## Results for films with (010) faces: density of states near the Fermi level and work function

The table lists the density of states near the Fermi level and work function of 15 films with (010) faces, calculated with revPBE in GPAW. Before these calculations, all structures had been relaxed with PBEsol.

| crystal | crystal structure | film | DOS within 0.2 eV of the Fermi level (states/eV per atom) | work function (eV) |
|---|---|---|---|---|
| TiIrO4(010) | Cmmm | 9.7 Å | 0.48 | 5.736 |
| CoB4(010) | Pnnm | 10.6 Å | 0.39 | 5.375 |
| MoP2(010) | Cmc2_1 | 22.3 Å | 0.21 | 4.709 |
| NaO2(010) | Pnnm | 13.9 Å | 1.13 | 4.638 |
| NbW2Mo(010) | Cmm2 | 6.7 Å | 0.95 | 4.579 |
| TiPdSi2(010) | Pmc2_1 | 9.5 Å | 0.54 | 4.576 |
| AgAu(010) | Pmmn | 10.1 Å | 0.27 | 4.381 |
| ZrTiSi4(010) | Amm2 | 5.4 Å | 0.79 | 4.249 |
| TiTaAl4(010) | Amm2 | 7.8 Å | 0.50 | 4.242 |
| TaWSi4(010) | Cmmm | 15.9 Å | 0.35 | 4.199 |
| Si2GeSn(010) | Cm | 10.3 Å | 0.40 | 4.159 |
| Ti2SiGe(010) | C2/m | 5.4 Å | 0.83 | 3.929 |
| AuPdSn8(010) | C222 | 11.5 Å | 0.44 | 3.919 |
| ZrTiSiGe(010) | P2_1/m | 7.4 Å | 0.64 | 3.581 |
| ZrNiSi2(010) | Pmn2_1 | 11.3 Å | 0.50 | 3.114 |

Of all entries, TiIrO4(010) has the largest work function, 5.736 eV, and ZrNiSi2(010) the smallest, 3.114 eV. The data give no sign of a clear connection between density of states near the Fermi level and work function. Averaged over the 3 crystals that contain zirconium, the work function is 3.648 eV, compared with 4.537 eV for the rest.